All values below are calculated results, not measurements: Fermi velocity and lattice parameter a of 9 crystals with the Heusler structure, obtained with r2SCAN using the unnamed code.

| crystal | mean Fermi velocity (×10⁵ m/s) | a (Å) |
|---|---|---|
| MgCo2Si | 2.838 | 5.64 |
| LiZn2Rh | 9.169 | 5.96 |
| VFeRu2 | 4.302 | 5.96 |
| TiCo2Hg | 2.858 | 6.00 |
| Al2PtIr | 5.349 | 6.07 |
| TiZnPt2 | 5.020 | 6.21 |
| Ti2AlMo | 3.312 | 6.33 |
| TiZnAg2 | 4.407 | 6.36 |
| LuYIn2 | 4.436 | 7.43 |

The largest lattice parameter a in the table belongs to LuYIn2 (7.43 Å), the smallest to MgCo2Si (5.64 Å). Sorted by Fermi velocity, the lattice parameter a values are scattered without a clear pattern.